Here we look at 6 crystals that contain cobalt. Their maximum atomic spin moment and degree of spin polarisation near the Fermi level were calculated with PW91, using FLEUR, and are collected in the table. The structures were not relaxed with the same method: that step was done earlier with LDA. The mean atomic mass is taken from the formula, not computed in the calculations.

```
crystal,structure,mean atomic mass (u),max. spin moment of an atom (μB),degree of spin polarisation (%)
ZnCoO2,P3m1,39.1,2.33,47
CoRh,CsCl type,80.9,1.95,41
CoRh,Cmmm,80.9,1.91,41
Co2W,CdI2 type,100.6,0.41,40
MnFeCo3Pd3,Pmmm,75.9,3.00,17
CoRh,R-3m,80.9,1.64,7
```

In this set, no crystal has a maximum atomic spin moment above that of MnFeCo3Pd3 (3.00 μB), and none has one below that of Co2W (0.41 μB). Here the mean atomic mass and the maximum atomic spin moment tend to move in opposite directions. Not every pair follows this. Although MnFeCo3Pd3 has a higher mean atomic mass than ZnCoO2 (75.9 u against 39.1 u), its maximum atomic spin moment is larger (3.00 μB against 2.33 μB).